Crystals of space group P3m1 compared by mean nearest-neighbour distance and minimum optical phonon frequency

This table covers 12 crystals of space group P3m1. Its columns hold the mean nearest-neighbour distance and minimum optical phonon frequency, which we obtain from PBEsol calculations in VASP. The formula gives the mean atomic mass directly, independent of the calculations.

| crystal | mean nearest-neighbour distance (Å) | mean atomic mass (u) | min. optical phonon at Γ (cm⁻¹) |
|---|---|---|---|
| Zn3TeS2 | 2.365 | 64.64 | 47.4 |
| Cd4Hg2Te3Se3 | 2.698 | 122.54 | 18.0 |
| ZrNbCN | 2.238 | 52.54 | 192.3 |
| MgCdSnS3 | 2.694 | 58.60 | 67.3 |
| GaSbAsP | 2.487 | 74.34 | 29.4 |
| ScGa2InN4 | 1.999 | 44.41 | 75.9 |
| MgCd3Te2Se2 | 2.690 | 96.83 | 26.9 |
| ZnHg2S3 | 2.428 | 93.79 | 21.9 |
| Si2Ge | 2.373 | 42.93 | 72.7 |
| BeCd2SeS2 | 2.333 | 62.82 | 31.2 |
| CaMgTe2 | 2.846 | 79.90 | 27.0 |
| Al2Sb2AsP3 | 2.480 | 58.17 | -42.7 |

On the whole, the crystals with the higher minimum optical phonon frequency have the lower mean atomic mass. The tendency fails for GaSbAsP against Al2Sb2AsP3: the minimum optical phonon frequency of GaSbAsP is higher (29.4 cm⁻¹ versus -42.7 cm⁻¹), and still its mean atomic mass is higher (74.34 u versus 58.17 u). We find the highest minimum optical phonon frequency for ZrNbCN, at 192.3 cm⁻¹, and the lowest minimum optical phonon frequency for Al2Sb2AsP3, at -42.7 cm⁻¹. Read the negative entries in the table as imaginary frequencies. Wherever one appears, the structure is unstable as given.